### Calculated density and volume per atom of crystals that contain hafnium

Please find below the density and volume per atom of 10 crystals that contain hafnium, which I calculated with SevenNet-0+D3(BJ) in SevenNet 0.13.0. Unlike the other columns, the mean atomic mass is taken from the formula rather than from the calculations.

```
crystal	structure	density (g/cm³)	mean atomic mass (u)	volume per atom (Å³)
Li6Hf2O7	C2/c	5.56	34	10.165
CaHfO2F2	R3m	6.53	48	12.234
HfTiO4	Cmmm	6.96	48	11.541
ZrHfTi2S8	Cmm2	4.14	52	20.808
BaCaZrHfO6	Pm	6.31	54	14.288
HfSnO4	Cmmm	8.02	60	12.464
Ba2ZrHfO6	Fm-3m	7.15	64	14.875
CaHf2PbO6	Pmm2	8.29	70	14.032
HfO2	P4_2/mnm	9.29	70	12.541
ZrHf3Se8	C2/m	7.21	105	24.152
```

The density and the mean atomic mass tend to rise together: crystals with a higher density mostly show a higher mean atomic mass. This does not hold for HfTiO4 and BaCaZrHfO6. The density of HfTiO4 is higher, at 6.96 g/cm³ against 6.31 g/cm³, but its mean atomic mass is lower, at 48 u against 54 u. One might expect BaCaZrHfO6 to be denser than HfTiO4, since its atoms are heavier. They are, however, spread over more room (14.288 Å³ per atom against 11.541 Å³), and this accounts for its lower density. Taking separately the 4 crystals that contain zirconium, I find a mean density of 6.20 g/cm³, compared with 7.44 g/cm³ for the other crystals.